Table of energy above the bulk, density of states near the Fermi level and mean nearest-neighbour distance for sheets that contain selenium

The table lists the energy above the bulk, density of states near the Fermi level and mean nearest-neighbour distance of 18 sheets that contain selenium, calculated with PBE+D3(BJ) in VASP.

```
crystal             form  energy above the bulk (J/m²)  DOS within 0.2 eV of the Fermi level (states/eV per atom)  mean nearest-neighbour distance (Å)
HgSnTeSe        2 layers                         0.362                                                      0.164                               2.7851
HfSnSe4     single layer                         0.380                                                      0.208                               2.6907
ZrSnSe3S        2 layers                         0.384                                                      0.192                               2.6213
TaSnSeS3    single layer                         0.394                                                      0.386                               2.4923
VSnSeS3     single layer                         0.408                                                      0.483                               2.4256
VSn2Se5S        2 layers                         0.408                                                      0.289                               2.4985
Hf2Te2SeS       2 layers                         0.452                                                      0.185                               2.6682
Hf2TaSeS5   single layer                         0.455                                                      0.297                               2.5109
Zr2TeSe3    single layer                         0.456                                                      0.191                               2.7168
NbSbSe4         3 layers                         0.459                                                      0.193                               2.6084
MoSnSe2S2   single layer                         0.501                                                      0.368                               2.4927
NbSeO           2 layers                         0.514                                                      1.226                               2.2644
ZrTeSe          4 layers                         0.516                                                      0.255                               2.7517
Ta2PdSe2S4      2 layers                         0.538                                                      0.151                               2.4343
TaNbPdSe6       2 layers                         0.556                                                      0.187                               2.5324
TaWSeS3     single layer                         0.563                                                      0.492                               2.4490
NbMoSe2S2   single layer                         0.599                                                      0.458                               2.4611
MnFeTeSe    single layer                         0.634                                                      0.636                               2.4358
```

Crystals with a higher density of states near the Fermi level tend to have a smaller mean nearest-neighbour distance, though not without exception. ZrTeSe and Ta2PdSe2S4 depart from this pattern. The density of states near the Fermi level is higher for ZrTeSe (0.255 states/eV per atom) than for Ta2PdSe2S4 (0.151 states/eV per atom), yet the mean nearest-neighbour distance of ZrTeSe, at 2.7517 Å, is larger than the 2.4343 Å found for Ta2PdSe2S4.

The tendency also fails for HfSnSe4 and TaNbPdSe6. Of the two, HfSnSe4 has the higher density of states near the Fermi level, at 0.208 states/eV per atom against 0.187 states/eV per atom, while its mean nearest-neighbour distance (2.6907 Å) is larger than that of TaNbPdSe6 (2.5324 Å). With 2.7851 Å, HgSnTeSe has the largest mean nearest-neighbour distance of all, while the mean nearest-neighbour distance of NbSeO, 2.2644 Å, is the smallest in the table.